We begin with a table of 12 crystals that contain antimony, giving the shear modulus and formation energy of each as calculated with MACE-MPA-0 in the program MACE.

\begin{tabular}{lrr}
\hline
crystal & shear modulus (GPa) & formation energy (eV/atom) \\
\hline
TaSbO4 (Cmmm) & 52 & -2.2262 \\
YSb5O12 (R-3m) & 51 & -1.8529 \\
NaSbO3 (P4/mbm) & 96 & -1.6933 \\
PbSb2O6 (P-31m) & 43 & -1.6142 \\
Na4Bi3SbSe8 (R-3m) & 19 & -0.7222 \\
SrIn2SbP (P6\_3mc) & 20 & -0.5008 \\
K2La2BiSb (Imm2) & 14 & -0.4673 \\
Al8In2Sb4AsP5 (Cm) & 30 & -0.3285 \\
AlGa2Sb2As (Cm) & 28 & -0.2180 \\
Ga3SbPN (Cm) & 30 & -0.1514 \\
MgGa2Sb2 (R-3m) & 15 & -0.1509 \\
CrAlCuSb (P2\_1) & 19 & 0.1493 \\
\hline
\end{tabular}

The highest formation energy in the table belongs to CrAlCuSb, at 0.1493 eV/atom, and the lowest to TaSbO4, at -2.2262 eV/atom. The shear modulus and the formation energy broadly move in opposite directions: the crystals with a higher shear modulus are, for the most part, those with a lower formation energy.

Compare Ga3SbPN with Na4Bi3SbSe8: Ga3SbPN has the higher shear modulus, 30 GPa as against 19 GPa, and yet its formation energy (-0.1514 eV/atom) is higher than that of Na4Bi3SbSe8 (-0.7222 eV/atom). Averaged over the 4 crystals that contain oxygen, the formation energy comes to -1.8466 eV/atom, compared with -0.2987 eV/atom for the rest.

It should be borne in mind that such calculations cannot tell us whether every one of these crystals can be made. Some exist only on paper.